Here we have 9 films with (111) faces. Their density of states near the Fermi level and work function were computed with PBE, using CP2K 2026.2. The geometries come from an earlier relaxation with PBEsol.

```
crystal,crystal structure,film,DOS within 0.2 eV of the Fermi level (states/eV per atom),work function (eV)
Zr3Cd(111),–,"8 Å, Cd at the surface",1.5,4.00
Nb(111),bcc,8.5 Å,1.3,3.89
MgZr3(111),Cu3Au type,10.2 Å,1.2,4.12
NiW3(111),Cu3Au type,4.5 Å,1.1,4.70
MgPd3(111),Cu3Au type,4.5 Å,1.0,4.56
ScPd3(111),Cu3Au type,6.8 Å,0.7,4.44
Al2Pt(111),antifluorite,3.4 Å,0.5,4.32
TiPt3(111),Cu3Au type,9.0 Å,0.5,5.24
Cu(111),fcc,22.6 Å,0.3,4.87
```

If you compare crystals two at a time, the one with the higher density of states near the Fermi level mostly has the smaller work function. Look at NiW3(111) and Al2Pt(111) to see that the rule is not strict: NiW3(111) has a higher density of states near the Fermi level (1.1 states/eV per atom against 0.5 states/eV per atom), but a larger work function (4.70 eV against 4.32 eV).